Results for crystals of three elements: minimum direct gap and mean nearest-neighbour distance

Calculations with PBE in VASP provided the minimum direct gap and mean nearest-neighbour distance of the 10 crystals of three elements collected in the following table.

| crystal | minimum direct gap (eV) | mean nearest-neighbour distance (Å) |
|---|---|---|
| Zr3SiO8 (C2/m) | 2.5 | 1.934 |
| Mg2TeS (R-3m) | 1.0 | 2.759 |
| NaTaO3 (R-3) | 4.7 | 2.025 |
| Zn7CdS8 (P3m1) | 1.9 | 2.369 |
| YScO3 (R32) | 4.4 | 2.164 |
| PbSb2O6 (P-31m) | 2.4 | 2.089 |
| Al5GaN6 (Cm) | 3.6 | 1.905 |
| K2SnBr6 (Fm-3m) | 1.2 | 2.910 |
| Si2TeS3 (C2) | 2.2 | 2.221 |
| LiPO2 (R-3m) | 1.5 | 2.129 |

Among the crystals in the table, K2SnBr6 has the largest mean nearest-neighbour distance, at 2.910 Å, and Al5GaN6 has the smallest mean nearest-neighbour distance, at 1.905 Å. A larger mean nearest-neighbour distance is, for the most part, accompanied by a smaller minimum direct gap.

NaTaO3 and Al5GaN6 do not follow the tendency. The mean nearest-neighbour distance is 2.025 Å for NaTaO3 and 1.905 Å for Al5GaN6, so larger for NaTaO3, while the minimum direct gap of NaTaO3 (4.7 eV) is larger than that of Al5GaN6 (3.6 eV). For YScO3 the mean nearest-neighbour distance is 2.164 Å and for LiPO2 it is 2.129 Å, almost the same value, while the minimum direct gap amounts to 4.4 eV for the former and 1.5 eV for the latter.